The table lists the net spin moment per atom, mean nearest-neighbour distance and density of 12 crystals that contain silicon, calculated with LDA in GPAW. Unlike the other columns, the mean atomic mass is taken from the formula. LDA usually gives volumes slightly smaller than measured, and so densities slightly too high.

| crystal | structure | net moment per atom (μB) | mean nearest-neighbour distance (Å) | mean atomic mass (u) | density (g/cm³) |
|---|---|---|---|---|---|
| Nb2Cr2SiC3 | P3m1 | 0.1 | 2.129 | 44 | 6.9 |
| Zr2Cr2SiC3 | P3m1 | 0.2 | 2.168 | 44 | 6.3 |
| MnSi | P2_13 | 0.3 | 2.244 | 42 | 6.3 |
| Mn2Co4SiSb | R-3m | 1.2 | 2.358 | 62 | 8.9 |
| CoMoSi | half-Heusler | 0.0 | 2.362 | 61 | 7.5 |
| MnFe2Si | Heusler | 0.7 | 2.372 | 49 | 7.9 |
| MnCo2Si | Heusler | 1.2 | 2.390 | 50 | 7.9 |
| MnPdSi | P-62m | 1.0 | 2.418 | 63 | 8.0 |
| Mn3Pd3Si2Ge | P-6 | 1.0 | 2.438 | 68 | 8.4 |
| Fe3Si | Cu3Au type | 1.1 | 2.449 | 49 | 7.8 |
| Mn3Pd3SiGe2 | P-62m | 1.0 | 2.458 | 73 | 8.9 |
| Cr2SiGeTe6 | R3 | 0.6 | 2.531 | 97 | 6.3 |

Density and net spin moment per atom mostly rise together: a higher density usually means a larger net spin moment per atom. Mn3Pd3SiGe2 goes against this: its density is higher than that of MnCo2Si (8.9 g/cm³ against 7.9 g/cm³), yet its net spin moment per atom is smaller (1.0 μB against 1.2 μB). Averaged over the 3 crystals that contain chromium, the net spin moment per atom is 0.3 μB. For the others it is 0.8 μB.